The values in the table below are the volumes per atom of 9 crystals of space group Pa-3, calculated with PET-OMat-S using UPET 0.3.1. The mean atomic mass in the table is not a result of the calculations but follows directly from the formula.

| crystal | mean atomic mass (u) | volume per atom (Å³) |
|---|---|---|
| AlHO2 | 15 | 6.949 |
| SiN2 | 19 | 7.489 |
| MgS2 | 29 | 19.260 |
| SnO2 | 50 | 11.548 |
| MgSe2 | 61 | 23.084 |
| SnS2 | 61 | 21.828 |
| SnSe2 | 92 | 26.186 |
| PtAs2 | 115 | 18.569 |
| TaTe2 | 145 | 27.450 |

The mean atomic mass follows the volume per atom fairly well, in the sense that crystals whose volume per atom is larger mostly have a higher mean atomic mass too. An example that does not follow the pattern is MgSe2, whose volume per atom of 23.084 Å³ exceeds the 18.569 Å³ of PtAs2, while the mean atomic mass of MgSe2 (61 u) is lower than that of PtAs2 (115 u). Of all the crystals in the table, TaTe2 has the largest volume per atom, at 27.450 Å³, while AlHO2 has the smallest, at 6.949 Å³.